We calculated the substitution energy, distance to the site's neighbours and change in volume per atom of 13 point defects in crystals that contain gallium. The method was PET-OMAD-S, and the program was UPET.

```
crystal      crystal structure                                                                defect  substitution energy (eV)  mean distance to neighbours (Å)  change in volume (%)
Hf2GaSb3                 P-4m2                                            Pb-doped, cell of 24 atoms                      1.32                             2.96                  2.72
SrGa2CdPd                 Cmme                                            Au-doped, cell of 30 atoms                     -0.43                             2.91                 -0.99
HfTiGa2As2                  C2                                            Nb-doped, cell of 36 atoms                      0.18                             2.84                  0.06
BaGa2                   P4/nmm                                            Cd-doped, cell of 24 atoms                      0.40                             2.83                  1.57
Al2Ga3SbAs4                R3m                                            Pb-doped, cell of 30 atoms                      1.38                             2.73                  2.45
AlGa2Sb2As                P3m1                                            Cd-doped, cell of 24 atoms                      0.83                             2.69                  0.99
Ga                        Cmce                                            Ge-doped, cell of 32 atoms                      0.24                             2.69                  0.38
Al5GaAs6                  Pmm2                                            Sn-doped, cell of 24 atoms                      1.80                             2.59                  2.46
Li2GaIr                  F-43m                                            Zn-doped, cell of 32 atoms                      0.88                             2.57                 -0.01
AlGa2As2N                 Imm2                                            Sn-doped, cell of 30 atoms                      0.90                             2.54                  1.74
Zn3Ga2Se6                   R3                                            Li-doped, cell of 33 atoms                     -0.05                             2.47                  0.15
AlGaSbAs                   R3m  Si-doped, +0.8% biaxial strain in the (0001) plane, cell of 28 atoms                      1.26                             2.47                  0.01
Ga6P5N                      Cm                                            Sn-doped, cell of 36 atoms                      0.64                             2.22                  1.49
```

The change in volume per atom and the substitution energy tend to rise together. A larger change in volume per atom usually comes with a higher substitution energy. Si-doped AlGaSbAs and Cd-doped BaGa2 are a counterexample. With 1.57 % against 0.01 %, Cd-doped BaGa2 has the larger change in volume per atom. But its substitution energy is lower: 0.40 eV, against 1.26 eV for Si-doped AlGaSbAs. Pb-doped Hf2GaSb3 has the largest change in volume per atom in the table, 2.72 %. Au-doped SrGa2CdPd has the smallest, -0.99 %. These are neutral defects. The energies are given for atoms exchanged with the pure elements.